**Calculated density, formation energy and volume per atom for crystals of space group R3m that contain carbon**

We calculate the density, formation energy and volume per atom of 14 crystals of space group R3m that contain carbon with LDA, running CP2K 2026.2, and collect the results in this table. The formula alone fixes the mean atomic mass, so this column is not a calculated result. These results describe crystals that may or may not be made in practice, and some of them exist only on paper.

| crystal | mean atomic mass (u) | density (g/cm³) | formation energy (eV/atom) | volume per atom (Å³) |
|---|---|---|---|---|
| Si3GeC6 | 22.90 | 3.9 | 0.681 | 9.65 |
| SiC | 20.05 | 3.3 | -0.256 | 10.07 |
| VGeBC | 36.60 | 5.3 | 0.156 | 11.44 |
| VSnBC | 48.12 | 6.5 | 0.282 | 12.21 |
| SiGe2C2 | 39.47 | 5.2 | 0.732 | 12.68 |
| Si7Ge3C4 | 33.04 | 4.0 | 0.203 | 13.68 |
| Si3GeSn2C4 | 44.23 | 5.3 | 0.455 | 13.90 |
| Ti4GeC2 | 41.16 | 4.8 | -0.301 | 14.10 |
| GeSn4C5 | 60.75 | 6.9 | 1.101 | 14.72 |
| SiSn2C2 | 57.91 | 5.9 | 1.088 | 16.22 |
| SiPb2C2 | 93.30 | 8.8 | 1.344 | 17.69 |
| Si8SnC | 35.54 | 3.2 | 0.299 | 18.72 |
| Si8Ge5C | 42.85 | 3.8 | 0.201 | 18.94 |
| HgTe2C | 116.95 | 8.3 | 0.970 | 23.40 |

In most cases, a crystal whose density is higher also has a higher mean atomic mass. The tendency does not hold for VGeBC and Si8Ge5C. Although VGeBC has a higher density (5.3 g/cm³, against 3.8 g/cm³ for Si8Ge5C), its mean atomic mass of 36.60 u is lower than the 42.85 u of Si8Ge5C.

More room per atom explains why Si8Ge5C falls below VGeBC in density even with heavier atoms: the volume per atom is 18.94 Å³ for Si8Ge5C and 11.44 Å³ for VGeBC. The density rises steadily as one element moves down its group: SiGe2C2 5.2 g/cm³, SiSn2C2 5.9 g/cm³, SiPb2C2 8.8 g/cm³.